### Calculated values of change in volume per atom and distance to the site's neighbours for point defects in crystals that contain germanium

The table lists the change in volume per atom and distance to the site's neighbours of 10 point defects in crystals that contain germanium, which we calculate with PET-OMAD-S in UPET.

```
crystal,crystal structure,defect,change in volume (%),mean distance to neighbours (Å)
Zr5Ge3,P6_3/mcm,8.33% Sn,1.3,2.99
Mo3Ge,Pm-3n,8.33% W,0.2,2.85
TiSiGe,Imm2,20% Al,0.1,2.76
CdCu2GeTe4,I-42m,12.5% Bi,0.7,2.69
GeSn,P-3m1,25% P,-1.3,2.53
CdGeP2,I-42d,"Mg-doped, cell of 32 atoms",-0.1,2.52
SiGe4,R-3m,"P-doped, cell of 70 atoms",0.0,2.42
Si7Ge,Pm,"P-doped, cell of 32 atoms",-0.9,2.33
Ti3GeC2,P6_3/mmc,8.33% B,0.7,2.18
Si2GeSnO8,Immm,16.7% Al,1.3,1.91
```

In this table, distance to the site's neighbours and change in volume per atom show no clear relation. The distance to the site's neighbours ranges from 1.91 Å for Si2GeSnO8 with 16.7% Al to 2.99 Å for Zr5Ge3 with 8.33% Sn. With almost equal distance to the site's neighbours, 2.53 Å for GeSn with 25% P and 2.52 Å for Mg-doped CdGeP2, the two crystals still differ clearly in change in volume per atom (-1.3 % and -0.1 %).